Maximum atomic spin moment, degree of spin polarisation near the Fermi level and density of states near the Fermi level of crystals that contain iron

Using FLEUR with LDA (VWN), the maximum atomic spin moment, degree of spin polarisation near the Fermi level and density of states near the Fermi level were calculated for 9 crystals that contain iron. The table below shows what came out. The atomic positions and cell shapes come from an earlier relaxation with r2SCAN.

\begin{tabular}{lrrr}
\hline
crystal & max. spin moment of an atom (μB) & degree of spin polarisation (\%) & DOS within 0.2 eV of the Fermi level (states/eV per atom) \\
\hline
ThFe2 (cubic Laves) & 1.83 & 59.92 & 1.32 \\
Mn5FeGe2 (Amm2) & 2.59 & 2.09 & 1.31 \\
Mn5FeSn2 (Amm2) & 3.07 & 45.67 & 1.10 \\
FeNiPt2 (P4/mmm) & 3.10 & 55.84 & 1.00 \\
AlFeCo2 (Heusler) & 2.66 & 30.41 & 0.35 \\
TaFePb2O6 (P4/mmm) & 3.16 & 47.45 & 0.32 \\
NbFePb2O6 (P4/mmm) & 3.13 & 44.55 & 0.32 \\
Sr2TaFeO6 (P4/mmm) & 3.10 & 44.47 & 0.27 \\
Ba2NbFeO6 (P4/mmm) & 3.25 & 42.44 & 0.27 \\
\hline
\end{tabular}

For FeNiPt2 the maximum atomic spin moment is 3.10 μB, and for NbFePb2O6 it is 3.13 μB, which is very close. The density of states near the Fermi level of the two is not close at all: 1.00 states/eV per atom compared with 0.32 states/eV per atom. Comparing any two crystals in the table, the one with the larger maximum atomic spin moment will usually have the lower density of states near the Fermi level. This is a general pattern rather than a rule without exceptions. We can see an exception when we compare TaFePb2O6 with Sr2TaFeO6. TaFePb2O6 has the larger maximum atomic spin moment (3.16 μB against 3.10 μB), and yet its density of states near the Fermi level of 0.32 states/eV per atom is higher than the 0.27 states/eV per atom of Sr2TaFeO6. It helps to compare groups. Among the 4 crystals that contain oxygen, the density of states near the Fermi level averages 0.30 states/eV per atom, whereas the remaining crystals average 1.02 states/eV per atom.